For 6 crystals that contain calcium I computed the effective hole mass and band gap with vdW-DF-cx in SIESTA 5.4.2. The table gives the results. The geometries used here had been relaxed with PBE in advance. I list the mean atomic mass for reference. It comes from the formula, not from the calculations.

| crystal | structure | mean atomic mass (u) | hole mass (mₑ) | band gap (eV) |
|---|---|---|---|---|
| Sr2CaTi2O7 | I4mm | 35.3 | 1.33 | 1.82 |
| Sr2CaZr2O7 | I4mm | 42.5 | 1.37 | 3.03 |
| CaSc2HfO6 | R32 | 40.4 | 0.79 | 2.94 |
| CaSc2ZrO6 | R32 | 31.7 | 0.81 | 3.14 |
| CaGa2Si2O8 | P-3c1 | 28.0 | 2.73 | 3.79 |
| Sr2CaHf2O7 | I4mm | 57.0 | 1.37 | 3.52 |

At the top of the range in effective hole mass is CaGa2Si2O8 with 2.73 mₑ, at the bottom CaSc2HfO6 with 0.79 mₑ. In general, where the band gap is larger, the effective hole mass tends to be larger too. One exception is CaSc2HfO6: its band gap is larger than that of Sr2CaTi2O7 (2.94 eV against 1.82 eV), yet its effective hole mass is smaller (0.79 mₑ against 1.33 mₑ). Some of these crystals exist only on paper, and calculations like these do not tell whether all of them can be made.